What follows are the calculated effective electron mass and formation energy of 11 crystals that contain hydrogen. The method was LDA, and the program was SIESTA.

\begin{tabular}{lrr}
\hline
crystal & electron mass (mₑ) & formation energy (eV/atom) \\
\hline
NaNb2HO6 (R3) & 1.140 & -2.61 \\
KMgHBr2 (Pmmm) & 0.792 & -1.49 \\
Na4H3I (Pm-3m) & 0.447 & -0.46 \\
Na4H3Cl (Pm-3m) & 0.439 & -0.72 \\
BaCaLi2H6 (Fm-3m) & 0.410 & -0.74 \\
Li2H2SeO (Pm) & 0.324 & -1.21 \\
Li2PdH4 (I4/mmm) & 0.313 & -0.48 \\
Mg3PH3 (Pm-3m) & 0.269 & -0.23 \\
Mg3AsH3 (Pm-3m) & 0.237 & -0.15 \\
Mg3SbH3 (Pm-3m) & 0.217 & 0.14 \\
Ga3P3H2 (R3m) & 0.189 & -0.25 \\
\hline
\end{tabular}

The effective electron mass is largest for NaNb2HO6 (1.140 mₑ) and smallest for Ga3P3H2 (0.189 mₑ). Look down the table, and a pattern appears. A higher formation energy generally goes with a smaller effective electron mass. Na4H3I and Li2H2SeO break the pattern. The formation energy of Na4H3I, -0.46 eV/atom, is higher than the -1.21 eV/atom of Li2H2SeO. Even so, its effective electron mass is larger: 0.447 mₑ against 0.324 mₑ. The series Mg3PH3 0.269 mₑ, Mg3AsH3 0.237 mₑ, Mg3SbH3 0.217 mₑ swaps one element for the next one down its group. Each swap lowers the effective electron mass.